# Volume per atom, density and maximum zone-centre phonon frequency without LO shift for a set of crystals that contain nitrogen

The table lists the volume per atom, density and maximum zone-centre phonon frequency without LO shift of 6 crystals that contain nitrogen. All values were calculated with AM05 in SIESTA.

```
crystal               volume per atom (Å³)  density (g/cm³)  max. phonon at Γ, no LO shift (cm⁻¹)
TiHgN2 (P3m1)                        14.15              8.1                                   824
YSc2InN4 (I4/mmm)                    12.50              5.8                                   543
GaN (zinc blende)                    11.55              6.0                                   539
Li3N (P6/mmm)                        11.42              1.3                                   687
ZnSiN2 (P3m1)                        10.47              4.8                                  1004
LiZnN (half-Heusler)                  9.61              5.0                                   527
```

Crystals with a larger volume per atom mostly have a higher density. Compare Li3N and LiZnN. Li3N has a larger volume per atom, 11.42 Å³ against 9.61 Å³. Yet its density is lower, 1.3 g/cm³ against 5.0 g/cm³. The density follows from two numbers: mean atomic mass and volume per atom. Take their ratio. With u and Å³, multiply by 1.6605 for g/cm³. The volume per atom is largest for TiHgN2 (14.15 Å³) and smallest for LiZnN (9.61 Å³). For GaN, the volume per atom is 11.55 Å³ and the density is 6.0 g/cm³. For Li3N, they are 11.42 Å³ and 1.3 g/cm³. So the volume per atom matches closely, but the density clearly differs.